## Computed bulk modulus, mean nearest-neighbour distance and formation energy of selected crystals that contain tin

The bulk modulus, mean nearest-neighbour distance and formation energy in this table were calculated for 13 crystals that contain tin with PET-OMat-S+D3(BJ). The calculations were run in UPET.

```
crystal              bulk modulus (GPa)  mean nearest-neighbour distance (Å)  formation energy (eV/atom)
Sn3N4 (P31c)                        100                               2.0383                       0.160
Si6GeSn5 (P3m1)                      47                               2.4847                       0.137
PtSnSe2S2 (C2/m)                     39                               2.4864                      -0.418
Hf2AgIrSn2 (R3m)                    124                               2.6969                      -0.465
PtSn2SeS5 (P3m1)                     41                               2.5390                      -0.478
Sn3SeS5 (Cm)                         35                               2.5917                      -0.514
SnS2 (CdI2 type)                     38                               2.5825                      -0.548
HfSn3Se4S4 (Pm)                      33                               2.6183                      -0.693
SnPbI6 (R3)                          12                               2.9468                      -0.763
Mg2SiSnN4 (Pc)                      142                               1.9009                      -0.862
ZrHfSn2Se4S4 (C2/m)                  36                               2.6100                      -0.912
MgSn2I3Br3 (P-31m)                   30                               2.8614                      -1.079
Cs2SnPbCl6 (P4/m)                    23                               2.9659                      -1.766
```

The bulk modulus ranges from 12 GPa for SnPbI6 to 142 GPa for Mg2SiSnN4. Where the bulk modulus is higher, the mean nearest-neighbour distance is mostly smaller. Hf2AgIrSn2 goes against this trend. Its bulk modulus is higher than that of PtSnSe2S2, 124 GPa against 39 GPa. Yet its mean nearest-neighbour distance is larger, 2.6969 Å against 2.4864 Å.